### Table of net spin moments per atom for crystals of two elements

The net spin moments per atom shown for these 7 crystals of two elements come from vdW-DF2 calculations run in SIESTA 5.4.2. The geometries used here had been relaxed with r2SCAN. The column of mean atomic mass is taken from the formula of each crystal.

| crystal | structure | net moment per atom (μB) | mean atomic mass (u) |
|---|---|---|---|
| VO2 | P4_2/mnm | 0.3 | 27.65 |
| V2S5 | C2/c | 0.6 | 37.45 |
| FeNi | Pmma | 1.6 | 57.27 |
| CoNi3 | Cu3Au type | 0.9 | 58.75 |
| CrPd4 | I4/m | 0.7 | 95.54 |
| CoPt3 | Cu3Au type | 0.7 | 161.04 |
| CrPt4 | I4/m | 0.5 | 166.46 |

The mean atomic mass and the net spin moment per atom vary here without a clear connection. At 1.6 μB, the net spin moment per atom of FeNi is the largest in the table. That of VO2, at 0.3 μB, is the smallest.